Table of elastic constant C12 and transverse speed of sound for crystals of space group P4/mmm

For 11 crystals of space group P4/mmm, the table gives the elastic constant C12 and transverse speed of sound as calculated with BEEF-vdW in VASP 6.6.1. The mean atomic mass is not a result of the calculations but follows directly from the formula.

| crystal | mean atomic mass (u) | C12 (GPa) | transverse speed of sound (km/s) |
|---|---|---|---|
| Ca6SiGeO2 | 37.32 | 24 | 4.113 |
| In2Rh | 110.85 | 29 | 2.137 |
| BaYSe2F | 80.64 | 29 | 2.512 |
| In2Co | 96.19 | 31 | 2.326 |
| Y2Sc2O | 56.74 | 34 | 3.157 |
| TiAl | 37.42 | 59 | 4.276 |
| TaPd | 143.69 | 92 | 2.226 |
| TaPt | 188.01 | 98 | 2.434 |
| TaRh | 141.93 | 134 | 2.404 |
| Hf3Pd5 | 133.45 | 149 | 2.031 |
| AlGaIr2 | 120.29 | 176 | 1.992 |

A higher mean atomic mass is, for the most part, accompanied by a higher elastic constant C12. The tendency does not hold for In2Rh and TiAl. Although In2Rh has a higher mean atomic mass (110.85 u, compared with 37.42 u), its elastic constant C12 is lower: 29 GPa against 59 GPa. TaPd and AlGaIr2 form a second exception: TaPd has the higher mean atomic mass (143.69 u against 120.29 u), yet its elastic constant C12 is lower (92 GPa against 176 GPa). The elastic constant C12 ranges from 24 GPa for Ca6SiGeO2 to 176 GPa for AlGaIr2.